Crystals of space group P-4m2 that contain chlorine, calculated minimum optical phonon frequency and maximum zone-centre phonon frequency without LO shift

For 9 crystals of space group P-4m2 that contain chlorine, the minimum optical phonon frequency and maximum zone-centre phonon frequency without LO shift below were calculated with PET-OMat-S using UPET 0.3.1.

| crystal | min. optical phonon at Γ (cm⁻¹) | max. phonon at Γ, no LO shift (cm⁻¹) |
|---|---|---|
| Fe2PCl | 101.93 | 299.1 |
| Rb2Cd2I3Cl3 | -60.51 | 228.0 |
| Sn2NCl | -44.59 | 400.9 |
| Mg2PCl | -121.32 | 371.0 |
| Cs2Sn2Br3Cl3 | -95.35 | 183.3 |
| Co2PCl | 111.65 | 382.1 |
| Ni2PCl | 111.74 | 479.2 |
| Cs2Ge2Br3Cl3 | -166.31 | 174.5 |
| Pt2NCl | 100.11 | 709.4 |

Crystals with a higher maximum zone-centre phonon frequency without LO shift mostly have a higher minimum optical phonon frequency. Sn2NCl and Fe2PCl run against the tendency. Sn2NCl has the higher maximum zone-centre phonon frequency without LO shift, 400.9 cm⁻¹ against 299.1 cm⁻¹, yet the lower minimum optical phonon frequency, -44.59 cm⁻¹ against 101.93 cm⁻¹. Mg2PCl is also an exception: its maximum zone-centre phonon frequency without LO shift is higher than that of Rb2Cd2I3Cl3 (371.0 cm⁻¹ against 228.0 cm⁻¹), yet its minimum optical phonon frequency, -121.32 cm⁻¹, is lower than the -60.51 cm⁻¹ of Rb2Cd2I3Cl3. The minimum optical phonon frequency averages 51.00 cm⁻¹ among the 4 crystals that contain phosphorus and -53.33 cm⁻¹ among the others. In the phonon frequency table, a negative value stands for an imaginary frequency, which indicates that the structure is unstable in this form.